Using Quantum ESPRESSO at the PBE level, we obtain the shear modulus, effective electron mass and Debye temperature for 15 crystals of four elements. The table below summarizes them.

```
crystal             shear modulus (GPa)  electron mass (mₑ)  elastic Debye temperature (K)
BaSrCl2F2 (Imma)                  18.16                0.59                         247.92
ZnIn4CdO8 (F-43m)                 48.81                0.16                         379.57
ZrSnPb2O6 (P4/mmm)                77.96                0.31                         417.49
Sr2ZrPbO6 (P4/mmm)                71.23                0.30                         451.78
Sc2AlGaN4 (R3m)                  127.64                0.39                         776.02
Sc2TaNbO8 (P2)                    68.53                2.04                         505.53
ScAl2In3N6 (P31m)                 64.63                0.19                         485.32
SiGeN2O (P2_1)                    74.88                0.42                         630.43
SrMoGeO6 (P312)                   38.47                0.81                         397.33
Li2TaSbO6 (R-3)                  102.11                0.64                         597.88
AlGaInP3 (P3m1)                   41.54                0.13                         388.81
ZrTiPb2O6 (P4mm)                  33.24                0.94                         287.56
Ba3SrCl4F4 (I4mm)                 17.67                0.60                         237.49
BaSrTeO (P4/mmm)                  24.71                0.32                         236.33
ScGaIn2O6 (P-6m2)                 64.19                0.23                         476.67
```

The Debye temperature spans a range from 236.33 K for BaSrTeO to 776.02 K for Sc2AlGaN4. On the whole, the Debye temperature grows with the shear modulus, although the trend admits exceptions. ZrSnPb2O6 and Sc2TaNbO8 depart from the trend. With a shear modulus of 77.96 GPa, ZrSnPb2O6 exceeds Sc2TaNbO8 (68.53 GPa), yet the Debye temperature of ZrSnPb2O6, 417.49 K, is lower than that of Sc2TaNbO8, 505.53 K. The 3 crystals that contain nitrogen have a mean Debye temperature of 630.59 K, the others one of 385.36 K.